This page lists the volume per atom and density of 13 crystals of three elements. I calculated all values with HISS+SOC in the unnamed code.

| crystal | structure | volume per atom (Å³) | density (g/cm³) |
|---|---|---|---|
| TaAlN | P4/nmm | 13.2 | 9.30 |
| Ca3CdF8 | Pm-3m | 13.4 | 3.98 |
| CaCdF4 | P4/mmm | 13.3 | 4.77 |
| Mg5ZnTe6 | P-31m | 25.7 | 5.13 |
| SiSeS | P4/mbm | 19.3 | 3.98 |
| Ba2IrO4 | I4/mmm | 15.1 | 8.32 |
| TiTaN | P4/nmm | 12.4 | 10.80 |
| PdRuO2 | R-3m | 11.7 | 8.52 |
| Al5As4P | Imm2 | 22.2 | 3.49 |
| MgBi2O6 | C2/m | 13.2 | 7.51 |
| Co2Sn3Pb | Fmm2 | 17.9 | 10.53 |
| TaMoN | P4/nmm | 12.1 | 13.33 |
| MgGeP2 | I-42d | 21.7 | 3.04 |

Where the volume per atom is larger, the density is usually lower. Co2Sn3Pb does not fit the trend. Compared with MgBi2O6, its volume per atom is larger (17.9 Å³ against 13.2 Å³), while its density is higher (10.53 g/cm³ against 7.51 g/cm³). I would have expected Co2Sn3Pb to be less dense than MgBi2O6, given its larger volume per atom. Its atoms are heavier on average, though (113.5 u against 59.8 u), and with density equal to mean atomic mass over volume per atom, that explains the result. Of the entries, 3 contain magnesium. Their mean volume per atom is 20.2 Å³, while the other crystals come to 15.1 Å³.